# Basal-plane Drude plasma energy, basal-plane phonon-limited resistivity at 300 K, volume per atom and electron–phonon coupling constant of crystals that contain palladium

For 8 crystals that contain palladium, the basal-plane Drude plasma energy, basal-plane phonon-limited resistivity at 300 K, volume per atom and electron–phonon coupling constant were calculated with PBEsol using the unnamed code, and the results are collected in the table below.

```
crystal    structure  basal-plane Drude plasma energy (eV)  basal-plane phonon-limited resistivity at 300 K (μΩ cm)  volume per atom (Å³)  electron–phonon coupling λ
CoPdO2          R-3m                                 4.368                                                        3                 10.08                        0.05
CuAuPd2         P3m1                                 6.087                                                        6                 14.51                        0.17
Al3Pd2         P-3m1                                 6.222                                                        6                 15.77                        0.19
CuPdSn2        P-3m1                                 7.761                                                        7                 18.99                        0.37
InAuPd2Sn       P3m1                                 6.668                                                       14                 18.92                        0.52
Hf2Pd         I4/mmm                                 4.774                                                       15                 18.82                        0.33
Zr2PdSb3       P-4m2                                 4.452                                                       28                 21.79                        0.45
SrPd2Ge2      I4/mmm                                 5.335                                                       35                 19.42                        0.73
```

Zr2PdSb3 has the largest volume per atom in the table, at 21.79 Å³, whereas the smallest volume per atom belongs to CoPdO2, at 10.08 Å³. If the crystals are compared in pairs, the one with the larger electron–phonon coupling constant usually also has the larger volume per atom. The trend does not hold everywhere. Compare InAuPd2Sn and CuPdSn2, with an electron–phonon coupling constant of 0.52 and 0.37 respectively. Although InAuPd2Sn has the larger electron–phonon coupling constant, its volume per atom of 18.92 Å³ is smaller than the 18.99 Å³ found for CuPdSn2.